Each row holds one of 18 crystals of space group Fm-3m that contain strontium. The columns give the density, volume per atom and band gap, calculated with r2SCAN in GPAW 26.7.0.

| crystal | density (g/cm³) | volume per atom (Å³) | band gap (eV) |
|---|---|---|---|
| Ba7Sr | 3.3 | 65.78 | 0.00 |
| Sr3Ga | 3.7 | 37.77 | 0.00 |
| SrCaTi2O6 | 4.5 | 11.75 | 2.31 |
| SrV2O6 | 4.5 | 11.67 | 0.20 |
| Sr2CaMoO6 | 4.8 | 14.04 | 2.45 |
| SrTi2SnO6 | 5.5 | 12.02 | 1.72 |
| Sr2VInO6 | 5.7 | 12.66 | 1.97 |
| Sr2TiSnO6 | 5.7 | 12.66 | 3.57 |
| Sr2ZrGeO6 | 5.8 | 12.44 | 4.88 |
| Sr2ZrSnO6 | 5.8 | 13.74 | 5.00 |
| SrCaSn2O6 | 5.8 | 13.11 | 2.53 |
| Sr2HfTiO6 | 6.4 | 12.95 | 3.00 |
| Sr2MgWO6 | 6.4 | 12.41 | 3.34 |
| Sr2MnWO6 | 6.5 | 13.06 | 0.37 |
| Sr2ZnWO6 | 6.9 | 12.54 | 3.25 |
| Sr2CuWO6 | 6.9 | 12.44 | 0.00 |
| BaSrHf2O6 | 7.9 | 14.33 | 4.25 |
| BaSrPb6 | 9.4 | 32.29 | 0.00 |

The volume per atom ranges from 11.67 Å³ for SrV2O6 to 65.78 Å³ for Ba7Sr. No clear link between the volume per atom and the band gap appears in these data. The 15 crystals that contain oxygen have a mean volume per atom of 12.79 Å³. The other crystals have a mean of 45.28 Å³.